## Films that contain palladium: net spin moment per atom and density of states near the Fermi level

This table gives net spin moment per atom and density of states near the Fermi level for 12 films that contain palladium. Calculations done in Quantum ESPRESSO 7.5 at the PBE level.

```
crystal          crystal structure                     film  net moment per atom (μB)  DOS within 0.2 eV of the Fermi level (states/eV per atom)
NiPdPt2(110)                  Pmmm                    6.7 Å                       0.5                                                      1.785
NiPd(11-20)                WC type                    8.1 Å                       0.6                                                      1.671
Ni5Pd2(110)                      –   9 Å, Pd at the surface                       0.6                                                      1.627
Ni2Pd(10-10)             CdI2 type                    6.9 Å                       0.6                                                      1.698
Ni5Pd(100)                    C2/m                    6.2 Å                       0.7                                                      1.975
Co2Pd7(110)                      –  12 Å, Co at the surface                       0.8                                                      1.585
CoNiPd(100)                   I4mm                    5.3 Å                       1.0                                                      1.313
CoPd(11-20)                   R-3m                    9.4 Å                       1.1                                                      1.256
FeCo2Ni2Pd(001)                  –  12 Å, Pd at the surface                       1.3                                                      1.065
Co2Pd(10-10)              P6_3/mmc                   14.5 Å                       1.4                                                      1.260
Co4Pd(010)                    Immm                    5.3 Å                       1.6                                                      1.442
MnCoNiPd(110)                 Pmm2                    6.5 Å                       1.7                                                      0.948
```

Trend: higher density of states near the Fermi level, smaller net spin moment per atom. It holds for most rows, not all. Co4Pd(010) and CoPd(11-20) go against this. Density of states near the Fermi level: 1.442 states/eV per atom for Co4Pd(010), 1.256 states/eV per atom for CoPd(11-20). Net spin moment per atom: 1.6 μB for Co4Pd(010), 1.1 μB for CoPd(11-20). So Co4Pd(010) has the higher density of states near the Fermi level but the larger net spin moment per atom. Ni5Pd(100) and NiPd(11-20) are another exception. Ni5Pd(100) has the higher density of states near the Fermi level (1.975 states/eV per atom against 1.671 states/eV per atom), but its net spin moment per atom is larger (0.7 μB against 0.6 μB). For net spin moment per atom, MnCoNiPd(110) is at the top with 1.7 μB and NiPdPt2(110) at the bottom with 0.5 μB.